Reading a table of crystals that contain bromine: minimum direct gaps

Consider the following 11 crystals that contain bromine. Their minimum direct gaps were calculated using GPAW at the r2SCAN+D3(BJ) level, and the results are given in the table. The mean atomic mass is simply worked out from the formula, and so stands apart from the calculated values.

| crystal | structure | minimum direct gap (eV) | mean atomic mass (u) |
|---|---|---|---|
| CsCaBr3 | cubic perovskite | 5.517 | 83 |
| K2CdBr2F2 | P4/mmm | 4.089 | 55 |
| SiBr4 | P-43m | 4.038 | 70 |
| BiBr3 | C2/m | 3.049 | 112 |
| Bi2BrClO2 | Imma | 3.004 | 94 |
| ZrBrN | Pmmn | 2.236 | 62 |
| Ag2IBr | P6_3mc | 1.510 | 106 |
| HBr | P6_3/mmc | 1.460 | 40 |
| TeBr2 | rutile | 1.007 | 96 |
| CuBr | zinc blende | 0.903 | 72 |
| GaCuBr4 | P2/m | 0.582 | 75 |

Setting the minimum direct gap against the mean atomic mass, we find no consistent pattern in these crystals.